Crystals of space group Pmma that contain nitrogen and their formation energy, band gap and lattice parameter a

The table lists 6 crystals of space group Pmma that contain nitrogen together with their formation energy, band gap and lattice parameter a, as calculated with r2SCAN in the unnamed code.

\begin{tabular}{lrrr}
\hline
crystal & formation energy (eV/atom) & band gap (eV) & a (Å) \\
\hline
ZrTaN2 & -1.5117 & 0.00 & 5.54 \\
TaMoN2 & -0.7740 & 0.00 & 5.55 \\
TaNbN2 & -1.2818 & 0.00 & 5.60 \\
LaTiNO2 & -2.9688 & 1.14 & 5.62 \\
LaHfNO2 & -2.9935 & 1.70 & 5.94 \\
LaZrNO2 & -2.9197 & 1.74 & 5.99 \\
\hline
\end{tabular}

Where the lattice parameter a is larger, the band gap is usually larger too.